# Distance to the site's neighbours, change in volume per atom and maximum gap near the Fermi level computed for point defects in crystals that contain arsenic

Calculations with rev-vdW-DF2 in CP2K 2026.2 yielded the distance to the site's neighbours, change in volume per atom and maximum gap near the Fermi level of 6 point defects in crystals that contain arsenic, which are listed below.

```
crystal	crystal structure	defect	mean distance to neighbours (Å)	change in volume (%)	max. gap near the Fermi level (eV)
GaAs	zinc blende	25% Si	2.425	-1.360	0.392
Al2AsP	P-4m2	Se-doped, cell of 32 atoms	2.561	-0.297	1.247
Ru2BiAsO6	R3	P-doped, cell of 40 atoms	1.763	0.686	0.643
AlAs	zinc blende	Bi-doped, cell of 54 atoms	2.662	1.295	1.523
Al3In2As5	Imm2	Sn-doped, cell of 30 atoms	2.714	1.793	0.272
Al4BSbAs4	Cm	Pb-doped, cell of 30 atoms	2.806	2.403	0.232
```

Among the crystals considered, Pb-doped Al4BSbAs4 has the largest distance to the site's neighbours (2.806 Å) and P-doped Ru2BiAsO6 the smallest (1.763 Å). Crystals with a larger distance to the site's neighbours tend to have a larger change in volume per atom as well. Not all crystals follow this pattern. The distance to the site's neighbours is larger for GaAs with 25% Si (2.425 Å) than for P-doped Ru2BiAsO6 (1.763 Å), whereas the change in volume per atom of GaAs with 25% Si (-1.360 %) is smaller than that of P-doped Ru2BiAsO6 (0.686 %).